### Crystals of space group C2/m that contain oxygen: volume per atom, formation energy and band gap

For 11 crystals of space group C2/m that contain oxygen I have computed the volume per atom, formation energy and band gap with r2SCAN, using the unnamed code. The results are collected in the table below. Note that only the mean atomic mass is not calculated here: it is determined by the formula.

```
crystal     volume per atom (Å³)  mean atomic mass (u)  formation energy (eV/atom)  band gap (eV)
Ba2Ag2O3                   22.74                  76.9                       -1.66           2.14
Ba3MoO6                    16.87                  60.4                       -2.79           2.35
La2GaAg3O6                 16.61                  63.9                       -1.96           2.35
LaInCu2O4                  15.90                  55.6                       -1.85           1.48
Sr4TaAlO8                  13.66                  49.0                       -3.25           3.48
Sr4NbAlO8                  13.66                  42.7                       -3.20           2.82
ZrNbO4                     13.37                  41.4                       -3.18           0.00
Ca3V2O8                    12.94                  26.9                       -3.08           3.88
Sr4VAlO8                   12.86                  39.7                       -3.10           1.35
HfNb2WO8                   11.84                  56.3                       -2.73           0.00
Na2LiRh3O6                 10.35                  38.1                       -1.36           1.73
```

A larger volume per atom goes, in most cases, with a higher mean atomic mass. A counterexample: Sr4NbAlO8 (volume per atom 13.66 Å³, mean atomic mass 42.7 u) and HfNb2WO8 (volume per atom 11.84 Å³, mean atomic mass 56.3 u). The volume per atom of Sr4NbAlO8 is larger, yet its mean atomic mass is lower. No crystal in the table exceeds Ba2Ag2O3 in volume per atom (22.74 Å³), and none falls below Na2LiRh3O6 (10.35 Å³).